Calculated values of defect formation energy and gap between filled and empty levels follow for 11 selenium vacancies in crystals that contain sulfur. Method: PBEsol. Program: GPAW.

| crystal | crystal structure | defect | defect formation energy (eV) | gap between filled and empty levels (eV) |
|---|---|---|---|---|
| Mg2Zn2SeS3 | P3m1 | Se vacancy, cell of 31 atoms | 3.6 | 1.649 |
| MgZn5Se3S3 | P3m1 | Se vacancy (site 3 of 3), cell of 35 atoms | 3.5 | 1.626 |
| Zn6Te3Se2S | Pm | Se vacancy (site 1 of 2), cell of 23 atoms | 3.4 | 1.098 |
| Cd4Se3S | P-43m | Se vacancy, cell of 31 atoms | 2.9 | 1.444 |
| HfSeS | – | Se vacancy, sheet, cell of 35 atoms | 2.9 | 0.000 |
| Ge6TeSe2S3 | P3m1 | Se vacancy (site 1 of 2), cell of 35 atoms | 2.5 | 0.000 |
| MgCd2SeS2 | Cm | Se vacancy, −2.4% biaxial strain in the (11-20) plane, cell of 23 atoms | 2.5 | 1.219 |
| Sn4Pb2Se3S3 | Pm | Se vacancy (site 3 of 3), cell of 23 atoms | 2.3 | 0.000 |
| Sb4Se5S | – | Se vacancy (site 1 of 3), sheet, cell of 19 atoms | 1.7 | 0.000 |
| Sb4Te3Se2S | – | Se vacancy (3-fold site), sheet, cell of 19 atoms | 1.4 | 0.143 |
| GeSeS | – | Se vacancy, sheet, cell of 35 atoms | 0.1 | 0.000 |

Mean gap between filled and empty levels: 1.498 eV for the 3 crystals that contain magnesium, 0.336 eV for the rest. Crystals with a higher defect formation energy mostly have a larger gap between filled and empty levels as well. The trend fails for the Se vacancy in HfSeS and the Se vacancy in Sb4Te3Se2S. Of the two, the Se vacancy in HfSeS has the higher defect formation energy, at 2.9 eV against 1.4 eV. Yet its gap between filled and empty levels of 0.000 eV is smaller than the 0.143 eV of the Se vacancy in Sb4Te3Se2S.